We calculated the maximum gap near the Fermi level and outward shift of the neighbours of 9 point defects in crystals that contain aluminium with r2SCAN+D4 as implemented in the unnamed plane-wave code, and the table that follows reports the values obtained.

| crystal | crystal structure | defect | max. gap near the Fermi level (eV) | mean outward shift of neighbours (Å) |
|---|---|---|---|---|
| Al3GaP4 | P-43m | P vacancy, cell of 31 atoms | 1.3 | -0.2 |
| Cs3AlF6 | Fm-3m | Al vacancy, cell of 39 atoms | 6.2 | 0.4 |
| Al4PN3 | P-43m | N-on-P antisite, cell of 64 atoms | 0.4 | -0.3 |
| AlN | zinc blende | N vacancy, cell of 53 atoms | 2.9 | 0.0 |
| AlGa3O6 | R3 | O vacancy (site 1 of 2), cell of 39 atoms | 3.4 | -0.1 |
| Al2S3 | R-3c | Al vacancy, cell of 39 atoms | 2.7 | 0.1 |
| AlGaIn2O6 | P-6m2 | Ga-on-In antisite, cell of 30 atoms | 2.5 | -0.1 |
| Al2SbP | R3m | P-on-Al antisite (next to 3 P and 1 Sb), cell of 28 atoms | 0.7 | 0.1 |
| AlGaO3 | R3c | Al vacancy, cell of 39 atoms | 4.0 | 0.2 |

At the upper end of the maximum gap near the Fermi level values stands the Al vacancy in Cs3AlF6 with 6.2 eV, and at the lower end stands the N-on-P antisite in Al4PN3 with 0.4 eV. A general tendency emerges from the data, in that a larger maximum gap near the Fermi level is usually found in crystals with a larger outward shift of the neighbours. One pair that departs from this trend is the P-on-Al antisite in Al2SbP and the O vacancy in AlGa3O6. Although the outward shift of the neighbours of the P-on-Al antisite in Al2SbP is larger (0.1 Å compared with -0.1 Å), its maximum gap near the Fermi level of 0.7 eV is smaller than the 3.4 eV found for the O vacancy in AlGa3O6. Splitting the table into the 3 crystals that contain phosphorus and the rest, we obtain mean maximum gap near the Fermi level values of 0.8 eV and 3.6 eV, respectively.